For 15 point defects in crystals that contain yttrium, the substitution energy and density of states near the Fermi level given in the table were obtained from PBEsol calculations performed with VASP.

| crystal | crystal structure | defect | substitution energy (eV) | DOS within 0.4 eV of the Fermi level (states/eV per atom) |
|---|---|---|---|---|
| Y | hcp | La-doped, cell of 36 atoms | 0.10 | 1.64 |
| YCo2Ge2 | I4/mmm | Fe-doped, cell of 25 atoms | 0.23 | 0.69 |
| YB4 | P4/mbm | Zr-doped, cell of 40 atoms | 0.95 | 0.12 |
| YSb | rock salt | La-doped, cell of 32 atoms | 0.01 | 0.17 |
| YCo4B | P6/mmm | La-doped, cell of 36 atoms | 0.46 | 1.13 |
| YSc2N3 | P-3m1 | Hf-doped, cell of 36 atoms | −1.29 | 0.07 |
| YCu | CsCl type | Cd-doped, cell of 32 atoms | −0.05 | 0.72 |
| YSe | I4/mmm | P-doped, −2.4% biaxial strain in the (001) plane, cell of 32 atoms | −0.21 | 0.46 |
| YB6 | Pm-3m | Hf-doped, cell of 56 atoms | 3.60 | 0.12 |
| YIr2 | cubic Laves | Ag-doped, cell of 24 atoms | 1.05 | 0.69 |
| LaYZn5Pd5 | P3m1 | In-doped, cell of 36 atoms | 0.26 | 0.43 |
| YAl2 | cubic Laves | Ge-doped, cell of 24 atoms | −0.26 | 0.48 |
| YC2 | I4/mmm | Ca-doped, cell of 24 atoms | 0.88 | 0.24 |
| YNbB4 | Pmmm | Ta-doped, cell of 24 atoms | 0.07 | 0.14 |
| YAl2Ge2 | P-3m1 | Si-doped, cell of 30 atoms | 0.11 | 0.31 |

The density of states near the Fermi level is highest for La-doped Y (1.64 states/eV per atom) and lowest for Hf-doped YSc2N3 (0.07 states/eV per atom). Within this table, the substitution energy and the density of states near the Fermi level show no clear relation to each other. The defects are neutral. Their energies refer to the exchange of atoms with the pure elements.